The density of states near the Fermi level, maximum atomic spin moment and work function of 10 films that contain nickel were computed with WC in SIESTA. The table collects the results. The structures used here had been relaxed with PBEsol.

| crystal | crystal structure | film | DOS within 0.2 eV of the Fermi level (states/eV per atom) | max. spin moment of an atom (μB) | work function (eV) |
|---|---|---|---|---|---|
| MnNi(110) | CsCl type | 12.2 Å | 0.6 | 3.76 | 4.50 |
| Mn2Ni3Pd3(111) | – | 8 Å, Pd at the surface | 1.0 | 3.68 | 5.16 |
| Fe2Ni3Pt(110) | P4/mmm | 5.4 Å | 1.2 | 3.09 | 4.63 |
| Fe2NiPt(110) | Pmmm | 6.4 Å | 0.9 | 2.99 | 5.01 |
| FeCoNi(100) | I4mm | 4.9 Å | 1.2 | 2.91 | 4.08 |
| CoNiPd2(110) | Pmm2 | 6.4 Å | 1.3 | 2.06 | 5.04 |
| CoNi(110) | P4/mmm | 6.9 Å | 1.3 | 1.87 | 4.57 |
| CoNi4(001) | C2/m | 10.5 Å | 1.5 | 1.69 | 4.43 |
| NiPd(001) | C2/m | 17.3 Å | 1.5 | 0.84 | 4.90 |
| NiPt(110) | P4/mmm | 5.7 Å | 1.7 | 0.84 | 5.30 |

There is a tendency for the density of states near the Fermi level to decrease as the maximum atomic spin moment increases. The tendency does not hold for Mn2Ni3Pd3(111) and Fe2NiPt(110). Although the maximum atomic spin moment of Mn2Ni3Pd3(111) is larger (3.68 μB against 2.99 μB), its density of states near the Fermi level is higher (1.0 states/eV per atom against 0.9 states/eV per atom).